Below are the calculated Young's modulus and maximum zone-centre phonon frequency without LO shift of 15 crystals of space group P2_1/m. All values come from MACE-MPA-0 calculations in MACE. These calculations do not show whether all of these crystals can be made, and some exist only on paper.

```
crystal     Young's modulus (GPa)  max. phonon at Γ, no LO shift (cm⁻¹)
CoNiRu                     284.15                                   207
Hf2NiPtSi2                 236.88                                   353
ZrTiSi2                    233.04                                   376
Ti2NiPtSi2                 232.90                                   378
Zr2NiPtSi2                 230.18                                   352
Co2PdPt                    221.80                                   228
Pd3Ir                      203.70                                   199
VCo2NiSi2                  194.24                                   388
PdPtSiGe                   144.44                                   314
AgMo                       128.56                                   166
MnGa2Mo                    120.68                                   184
Zr2NiPt                    112.97                                   181
NiPdGe2                    112.95                                   232
Cu2AgSn                     64.31                                   167
Sn3Te2                      23.25                                   116
```

In this set, Sn3Te2 has the lowest maximum zone-centre phonon frequency without LO shift, 116 cm⁻¹, and VCo2NiSi2 the highest, 388 cm⁻¹. Crystals with a higher maximum zone-centre phonon frequency without LO shift mostly have a higher Young's modulus as well. VCo2NiSi2 and CoNiRu run against this tendency. The maximum zone-centre phonon frequency without LO shift is 388 cm⁻¹ for VCo2NiSi2 and 207 cm⁻¹ for CoNiRu, but the Young's modulus of VCo2NiSi2, 194.24 GPa, is lower than that of CoNiRu, 284.15 GPa. The mean maximum zone-centre phonon frequency without LO shift is 360 cm⁻¹ for the 6 crystals that contain silicon and 187 cm⁻¹ for all others. The maximum zone-centre phonon frequency without LO shift neither rises nor falls consistently down the group in the series Ti2NiPtSi2 378 cm⁻¹, Zr2NiPtSi2 352 cm⁻¹, Hf2NiPtSi2 353 cm⁻¹.